The table below lists the density and volume per atom of 14 crystals of four elements. All values were calculated with r2SCAN in VASP.

| crystal | structure | density (g/cm³) | volume per atom (Å³) |
|---|---|---|---|
| NaAlTeS | Pmm2 | 3.097 | 28.10 |
| GaCd2AgO4 | Aem2 | 6.444 | 15.02 |
| Ge6Sn2TeSe7 | Pm | 5.531 | 25.40 |
| Al3NiPtRu | C2/m | 9.198 | 13.11 |
| Zn4CdSeS4 | Cm | 4.544 | 21.24 |
| CuPtAsS2 | Cmc2_1 | 7.550 | 17.49 |
| InCu2AgAu2 | I4mm | 11.862 | 17.35 |
| CsLuBr2Cl2 | R3m | 4.427 | 33.67 |
| AlIn3As2N2 | Cmm2 | 5.773 | 19.75 |
| LuScAl2O6 | I-42m | 6.408 | 9.58 |
| MgAg2SnTe4 | I-42m | 5.369 | 33.60 |
| LuMg2TaO6 | P4/mmm | 6.154 | 13.51 |
| Zn2CdHgS4 | Cm | 5.273 | 22.52 |
| Zr3CoNi2Si3 | P3m1 | 5.964 | 16.53 |

Among these crystals, the density is highest for InCu2AgAu2 and lowest for NaAlTeS, with values of 11.862 g/cm³ and 3.097 g/cm³ respectively. The table suggests an inverse connection between volume per atom and density. Crystals with a larger volume per atom usually show a lower density. The tendency does not hold for every pair. Compare InCu2AgAu2 and LuScAl2O6: InCu2AgAu2 has the larger volume per atom (17.35 Å³ against 9.58 Å³), while its density is higher (11.862 g/cm³ against 6.408 g/cm³). InCu2AgAu2 is denser than LuScAl2O6 even though its volume per atom is larger. The reason is that its atoms are heavier on average, with a mean atomic mass of 123.95 u against 36.99 u. Density is the mean atomic mass divided by the volume per atom, so the heavier atoms more than make up for the extra volume. It is useful to divide the table into two groups. For the 3 crystals that contain silver, the mean density is 7.892 g/cm³. For the other crystals it is 5.811 g/cm³. Although CuPtAsS2 and InCu2AgAu2 have almost equal volume per atom, 17.49 Å³ and 17.35 Å³, their values of density are clearly different, 7.550 g/cm³ and 11.862 g/cm³.